The table below lists the calculated electron mean free path at 300 K, formation energy, mean nearest-neighbour distance and basal-plane phonon-limited resistivity at 300 K of 19 crystals of space group P6_3/mmc, obtained with PBEsol in the unnamed code.

\begin{tabular}{lrrrr}
\hline
crystal & electron mean free path at 300 K (nm) & formation energy (eV/atom) & mean nearest-neighbour distance (Å) & basal-plane phonon-limited resistivity at 300 K (μΩ cm) \\
\hline
Ti3AlN2 & 4 & -1.506 & 2.185 & 51.14 \\
NbPt3 & 7 & -0.673 & 2.747 & 39.87 \\
SrPtAs & 3 & -1.003 & 2.735 & 36.22 \\
ZrHfN2 & 23 & -1.941 & 2.243 & 35.78 \\
TiP & 10 & -1.285 & 2.438 & 21.82 \\
Nb2CS & 5 & -0.944 & 2.291 & 21.67 \\
HfP & 12 & -1.373 & 2.567 & 20.61 \\
Ti2GaN & 9 & -1.346 & 2.237 & 19.94 \\
ZrIr3 & 7 & -0.674 & 2.738 & 19.16 \\
Nb2PC & 9 & -0.896 & 2.297 & 16.27 \\
V2AlC & 8 & -0.583 & 2.177 & 12.56 \\
ReB2 & 18 & -0.465 & 1.952 & 12.09 \\
NbIr3 & 18 & -0.628 & 2.723 & 9.47 \\
Ti2InC & 19 & -0.766 & 2.330 & 8.61 \\
Ti2AlC & 16 & -0.769 & 2.285 & 8.47 \\
InCu3 & 16 & -0.007 & 2.587 & 5.86 \\
Cu3Au & 26 & -0.036 & 2.566 & 4.33 \\
Ag3Pt & 41 & 0.029 & 2.813 & 3.07 \\
Ag3Pd & 51 & -0.042 & 2.813 & 2.13 \\
\hline
\end{tabular}

Basal-plane phonon-limited resistivity at 300 K and electron mean free path at 300 K tend to move in opposite directions here, a higher basal-plane phonon-limited resistivity at 300 K mostly coming with a shorter electron mean free path at 300 K. ZrHfN2 runs against this trend. Its basal-plane phonon-limited resistivity at 300 K is higher than that of V2AlC (35.78 μΩ cm against 12.56 μΩ cm), yet its electron mean free path at 300 K is longer (23 nm against 8 nm).